Using VASP and PBEsol, the defect formation energy, outward shift of the neighbours and maximum shift of a host atom were calculated for 14 point defects in crystals that contain lithium, as listed in the table below.

```
crystal,crystal structure,defect,defect formation energy (eV),mean outward shift of neighbours (Å),max. shift of a host atom (Å)
Li11Mg,P-6m2,"Mg-on-Li antisite (site 1 of 6), cell of 48 atoms",-0.1,-0.002,0.02
LiMgPtSn,F-43m,"Mg-on-Sn antisite, cell of 32 atoms",0.2,0.009,0.02
LiPd2Ge,Heusler,"Li-on-Pd antisite, cell of 32 atoms",0.1,0.003,0.04
LiHg,CsCl type,"Li-on-Hg antisite, cell of 32 atoms",1.3,0.068,0.07
Li3Pb,Fm-3m,"Li-on-Pb antisite, cell of 32 atoms",1.6,0.100,0.12
LiTa2AgO6,R3,"Ag vacancy, cell of 39 atoms",0.4,-0.015,0.14
LiMgN,Pnma,"Li-on-Mg antisite, cell of 24 atoms",1.8,0.037,0.16
Li3Au,Fm-3m,"Li vacancy (next to 8 Li), cell of 31 atoms",0.0,-0.200,0.20
Li4SO3,P3m1,"O vacancy (site 1 of 3), cell of 31 atoms",1.0,-0.249,0.25
Li5SbO5,C2/m,"Li vacancy (site 1 of 3), cell of 43 atoms",4.6,0.119,0.26
Li2MnF4,Cmmm,"Mn-on-Li antisite, cell of 28 atoms",4.8,0.075,0.30
LiAlSn2O6,R3,"Li-on-Sn antisite (site 1 of 2), cell of 40 atoms",5.8,0.069,0.35
LiAl4Cu3O8,C2,"O vacancy (site 1 of 4), cell of 31 atoms",4.2,-0.196,0.81
KLiTa2O6,C2,"Ta vacancy (site 1 of 2), cell of 29 atoms",16.6,-0.030,1.16
```

The defect formation energy ranges from -0.1 eV for the Mg-on-Li antisite in Li11Mg up to 16.6 eV for the Ta vacancy in KLiTa2O6. Crystals with a larger maximum shift of a host atom mostly have a higher defect formation energy as well. It does not hold for the Li vacancy in Li3Au and the Li-on-Hg antisite in LiHg. Here the crystal with the larger maximum shift of a host atom, the Li vacancy in Li3Au (0.20 Å against 0.07 Å), is also the one whose defect formation energy is lower (0.0 eV against 1.3 eV).